Layer spacing and mean nearest-neighbour distance for a set of sheets that contain tellurium

Here 10 sheets that contain tellurium are compared by their layer spacing and mean nearest-neighbour distance, each value calculated with rev-vdW-DF2 as implemented in Quantum ESPRESSO 7.5.

```
crystal,form,layer spacing (Å),mean nearest-neighbour distance (Å)
GeSnSb4Te8,2 layers,13.83,3.02
CoTe2,"parallel, Te over Te",6.01,2.55
SnTeS,"turned 180°, Te over S",7.08,2.75
In2GeTe4,2 layers,13.32,2.92
GeSb2Te4,2 layers,13.99,2.98
HgPbTe2,3 layers,8.39,2.92
Sc4Te5Se,2 layers,9.96,2.80
GaTe,3 layers,8.45,2.57
TaWTe2S2,2 layers,6.45,2.54
Bi2Te3,2 layers,10.30,3.12
```

As a rule, though not without exceptions, a larger mean nearest-neighbour distance goes together with a larger layer spacing in this table. Against the tendency, Bi2Te3 combines a larger mean nearest-neighbour distance than GeSb2Te4 (3.12 Å against 2.98 Å) with a layer spacing that is smaller (10.30 Å against 13.99 Å). The mean nearest-neighbour distance ranges from 2.54 Å for TaWTe2S2 up to 3.12 Å for Bi2Te3.